## Table of minimum direct gaps for crystals that contain gallium

This table lists the minimum direct gaps of 11 crystals that contain gallium, as calculated with HSE06 in the unnamed code. The crystal structures had been relaxed with r2SCAN before these calculations. The column for mean atomic mass is derived from the formula alone.

| crystal | minimum direct gap (eV) | mean atomic mass (u) |
|---|---|---|
| GaAuSe2 (I-42d) | 0.228 | 106.2 |
| AlGa2In2Sb5 (I-4m2) | 0.721 | 100.5 |
| AlGa2Sb2As (Imm2) | 1.297 | 80.8 |
| AlGa2InAs4 (P3m1) | 1.066 | 72.6 |
| Ga2TeS2 (I4_1md) | 3.165 | 66.2 |
| Al3Ga2As5 (R3m) | 1.897 | 59.5 |
| Ga2In5N7 (R3m) | 0.785 | 58.0 |
| AlGa2InP4 (P3m1) | 1.861 | 50.6 |
| Al2GaInP4 (P-4m2) | 2.380 | 45.3 |
| GaAlN2 (R3m) | 4.009 | 31.2 |
| ScAl2GaN4 (P4/mmm) | 1.970 | 28.1 |

Crystals with a larger minimum direct gap mostly have a lower mean atomic mass. Against the tendency, Ga2TeS2 has a larger minimum direct gap than AlGa2InP4 (3.165 eV against 1.861 eV) and still a mean atomic mass that is higher, 66.2 u against 50.6 u. The largest minimum direct gap in the table belongs to GaAlN2 (4.009 eV), the smallest to GaAuSe2 (0.228 eV).